# Computed band gaps of crystals of space group R3m

For 8 crystals of space group R3m, the table gives the band gaps. The values come from calculations with PBE, carried out in GPAW. The calculations start from structures relaxed with another method, PBE+D3(BJ). The mean atomic mass is not a result of the calculations. It follows directly from the formula.

| crystal | band gap (eV) | mean atomic mass (u) |
|---|---|---|
| MoSe2 | 0.728 | 84.6 |
| InBiTeSe2 | 0.318 | 121.9 |
| AgBiAsI | 0.000 | 129.7 |
| AgBiPI | 0.000 | 118.7 |
| AgBiSbI | 0.000 | 141.4 |
| WTeS | 0.519 | 114.5 |
| WS2 | 0.896 | 82.7 |
| WSeS | 0.822 | 98.3 |

Averaged over the 4 crystals that contain bismuth, the band gap is 0.080 eV. For the remaining crystals the mean is 0.741 eV. The mean atomic mass and the band gap broadly run in opposite directions. Compare InBiTeSe2 with AgBiPI. The mean atomic mass is 121.9 u for InBiTeSe2 and 118.7 u for AgBiPI. The band gap, however, is 0.318 eV for InBiTeSe2 and 0.000 eV for AgBiPI, so it is larger for InBiTeSe2.